### Table of band gap and formation energy for crystals that contain sulfur

The table covers 18 crystals that contain sulfur. Their band gap and formation energy were not measured but calculated, using PBEsol as implemented in the unnamed code.

| crystal | structure | band gap (eV) | formation energy (eV/atom) |
|---|---|---|---|
| NaTaSO2 | P4/mmm | 1.3 | -2.09 |
| La2TiFeS6 | Fm-3m | 0.0 | -1.45 |
| ZnS2O5 | Pbcn | 3.3 | -1.21 |
| HfTiS4 | P-4m2 | 0.2 | -1.19 |
| K4Se5S | Cm | 0.7 | -0.79 |
| Zn3TeS2 | P3m1 | 0.2 | -0.62 |
| ZnS | NiAs type | 0.3 | -0.54 |
| Zn4Se3S | Pm-3m | 0.0 | -0.43 |
| Pb4Se3S | P-6m2 | 1.0 | -0.41 |
| In2Co3S2 | R-3m | 0.0 | -0.41 |
| Na2Ag2Sb4Se7S | Cm | 0.0 | -0.39 |
| PdSeS | Pca2_1 | 0.0 | -0.30 |
| MnCoSeS | R3m | 0.0 | -0.27 |
| ScNi6C2S2 | Pm | 0.0 | -0.25 |
| MnCoCS | Pmn2_1 | 0.0 | -0.07 |
| ZnCoGe2S4 | P4/mmm | 0.0 | 0.04 |
| Sn2SN2 | P6_3/mmc | 0.0 | 0.12 |
| Si2SnCS8 | P3m1 | 0.0 | 0.21 |

Of all entries, Si2SnCS8 had the highest formation energy, at 0.21 eV/atom, and NaTaSO2 the lowest, at -2.09 eV/atom. Where the band gap was larger, the formation energy was mostly lower. Not every pair followed it. Pb4Se3S had a larger band gap than La2TiFeS6 (1.0 eV against 0.0 eV), but a formation energy of -0.41 eV/atom, which was higher than the -1.45 eV/atom of La2TiFeS6. Of the crystals in the table, 3 contain carbon. Their mean formation energy was -0.04 eV/atom, against -0.66 eV/atom for the others.

PBEsol usually underestimates band gaps compared with measurement, and the values here were calculated with it.